Listed are 6 crystals of space group R-3c that contain bromine together with their lattice parameter c and band gap. The numbers come from calculations with r2SCAN, run in VASP. No calculation is behind the mean atomic mass. It is fixed by the composition given in the formula.

| crystal | mean atomic mass (u) | c (Å) | band gap (eV) |
|---|---|---|---|
| K6Br4O | 51.8 | 15.816 | 2.2 |
| Rb6Br4O | 77.1 | 16.607 | 2.0 |
| NiBr3 | 74.6 | 16.698 | 0.0 |
| Cs6Br4O | 103.0 | 17.539 | 2.3 |
| InBr3 | 88.6 | 18.334 | 1.5 |
| TlPbBr3 | 130.3 | 19.226 | 2.7 |

Of all entries, TlPbBr3 has the largest lattice parameter c (19.226 Å) and K6Br4O has the smallest lattice parameter c (15.816 Å). As a rough rule in this set, the higher the mean atomic mass, the larger the lattice parameter c, with some pairs breaking the pattern. Compare Rb6Br4O with NiBr3. The mean atomic mass is 77.1 u for Rb6Br4O and 74.6 u for NiBr3, so Rb6Br4O has the higher mean atomic mass. Even so, its lattice parameter c is smaller: 16.607 Å against 16.698 Å. Averaged over the 3 crystals that contain oxygen, the lattice parameter c is 16.654 Å, compared with 18.086 Å for the rest. In K6Br4O 15.816 Å, Rb6Br4O 16.607 Å, Cs6Br4O 17.539 Å, a single element moves down its group from one entry to the next, and each step brings a rise in the lattice parameter c.